Calculated Fermi velocities for crystals with the Heusler structure

For 10 crystals with the Heusler structure, the Fermi velocities were calculated with LDA in SIESTA 5.4.2 and are given in the table. The calculations were based on structures previously relaxed with PBE. The mean atomic mass column follows directly from the formula, not from the calculations.

<table>
<tr><th>crystal</th><th>mean Fermi velocity (×10⁵ m/s)</th><th>mean atomic mass (u)</th></tr>
<tr><td>Ag2AuSn</td><td>10.79</td><td>132.9</td></tr>
<tr><td>Zn2AuPd</td><td>11.63</td><td>108.5</td></tr>
<tr><td>NiAg2Sn</td><td>5.64</td><td>98.3</td></tr>
<tr><td>ScInAg2</td><td>6.15</td><td>93.9</td></tr>
<tr><td>ScCdAg2</td><td>4.96</td><td>93.3</td></tr>
<tr><td>Sc2GaPt</td><td>4.64</td><td>88.7</td></tr>
<tr><td>LiSc2Pt</td><td>2.37</td><td>73.0</td></tr>
<tr><td>TiCo2Sn</td><td>2.01</td><td>71.1</td></tr>
<tr><td>FeCo2Ge</td><td>2.29</td><td>61.6</td></tr>
<tr><td>Al2CoRu</td><td>4.50</td><td>53.5</td></tr>
</table>

Zn2AuPd has the highest Fermi velocity of the table, 11.63 ×10⁵ m/s, and TiCo2Sn the lowest, 2.01 ×10⁵ m/s. Where the Fermi velocity is higher, the mean atomic mass is usually higher too.

Al2CoRu does not follow this tendency. Compared with TiCo2Sn, it has the higher Fermi velocity (4.50 ×10⁵ m/s against 2.01 ×10⁵ m/s), but the lower mean atomic mass (53.5 u against 71.1 u). The mean Fermi velocity is 2.93 ×10⁵ m/s for the 3 crystals that contain cobalt and 6.60 ×10⁵ m/s for all others in the table.